# Crystals that contain cobalt and their density of states near the Fermi level and net spin moment per atom

We calculated the density of states near the Fermi level and net spin moment per atom of 14 crystals that contain cobalt. The method was PBE. The calculations ran in FLEUR. The crystal structures were relaxed beforehand with PBEsol. The mean atomic mass comes from the formula alone. No calculation was needed for it.

| crystal | structure | DOS within 0.2 eV of the Fermi level (states/eV per atom) | mean atomic mass (u) | net moment per atom (μB) |
|---|---|---|---|---|
| LaCo5 | P6/mmm | 1.6 | 72 | 1.140 |
| Co2NiRh | R-3m | 1.3 | 70 | 1.161 |
| Co3NiSn2 | Amm2 | 1.2 | 79 | 0.419 |
| FeCoNi | I4mm | 1.1 | 58 | 1.603 |
| Al3Co2Ni2 | R-3m | 1.1 | 45 | 0.382 |
| Ti2CoCu | P4mm | 1.0 | 55 | 0.159 |
| FeCo2NiB2 | Fmm2 | 1.0 | 42 | 0.672 |
| AlCo2Ag3 | P2/m | 1.0 | 78 | 0.332 |
| TaAl2Co | I4/mmm | 1.0 | 73 | 0.119 |
| Co2Cu2Ru | I4/mmm | 1.0 | 69 | 0.631 |
| Co2Pd | C2/c | 0.9 | 75 | 1.272 |
| Fe3Co3Pd | R3 | 0.8 | 64 | 1.860 |
| Fe2Co3Pd3 | P4mm | 0.8 | 76 | 1.459 |
| Mn2GaCo4Si | R-3m | 0.4 | 55 | 1.125 |

Fe3Co3Pd has the largest net spin moment per atom, with 1.860 μB. TaAl2Co has the smallest, with 0.119 μB. There is no clear link between the net spin moment per atom and the density of states near the Fermi level in this set. 3 crystals in the table contain palladium. Their mean net spin moment per atom is 1.530 μB. The mean for the others is 0.704 μB.